Table of maximum atomic spin moment and formation energy for crystals that contain zirconium

This table holds 6 crystals that contain zirconium. Its columns give the maximum atomic spin moment and formation energy. All values came from PBE calculations in Quantum ESPRESSO.

```
crystal              max. spin moment of an atom (μB)  formation energy (eV/atom)
Zr3VO8 (Immm)                                     0.8                      -3.067
ZrHfCr2N4 (P2/m)                                  1.9                      -1.087
ZrHfTiVO8 (Cmm2)                                  0.8                      -3.002
Sr2ZrRuO6 (C2/m)                                  1.1                      -2.552
ZrFe2 (cubic Laves)                               2.0                      -0.294
Zr2VPd3Si3 (Amm2)                                 1.1                      -0.796
```

- The highest formation energy belonged to ZrFe2. It came to -0.294 eV/atom. The lowest belonged to Zr3VO8, at -3.067 eV/atom.
- We saw a tendency in the table. Where the maximum atomic spin moment was larger, the formation energy was mostly higher too.
- An exception appeared with ZrHfCr2N4. Its maximum atomic spin moment of 1.9 μB exceeded the 1.1 μB of Zr2VPd3Si3. Its formation energy of -1.087 eV/atom was nonetheless lower than that of Zr2VPd3Si3, which was -0.796 eV/atom.
- The 3 crystals that contain oxygen had a mean formation energy of -2.874 eV/atom. The others averaged -0.726 eV/atom.